**A table of crystals of space group P3m1 that contain sulfur and their volume per atom and formation energy**

Below you will find 12 crystals of space group P3m1 that contain sulfur, each with its volume per atom and formation energy. These numbers were calculated, not measured: the method is PBE+D3(BJ), and the program is GPAW 26.7.0.

| crystal | volume per atom (Å³) | formation energy (eV/atom) |
|---|---|---|
| Ge4Se3S5 | 20.340 | -0.283 |
| ZrHfTeSeS2 | 23.936 | -1.394 |
| Sn5Se3S7 | 23.323 | -0.490 |
| Ga2SeS | 23.229 | -0.640 |
| TiSnTe2S2 | 24.224 | -0.635 |
| PtMoTe2S2 | 20.309 | -0.266 |
| NbSbS4 | 20.668 | -0.641 |
| HfTaSnS6 | 20.825 | -1.106 |
| MoSnSe2S2 | 20.690 | -0.408 |
| Zr4Se5S3 | 23.044 | -1.313 |
| WSnSeS3 | 20.094 | -0.439 |
| Re2TeS3 | 18.501 | -0.257 |

Crystals with a larger volume per atom mostly have a lower formation energy. TiSnTe2S2 and Zr4Se5S3 go against this. With 24.224 Å³, TiSnTe2S2 has the larger volume per atom (for Zr4Se5S3 it is 23.044 Å³), but the formation energy of TiSnTe2S2, -0.635 eV/atom, is higher than that of Zr4Se5S3, -1.313 eV/atom. The volume per atom runs from 18.501 Å³ for Re2TeS3 up to 24.224 Å³ for TiSnTe2S2. For NbSbS4, the volume per atom is 20.668 Å³ and the formation energy is -0.641 eV/atom. For HfTaSnS6, the volume per atom is close at 20.825 Å³, but the formation energy is clearly different at -1.106 eV/atom.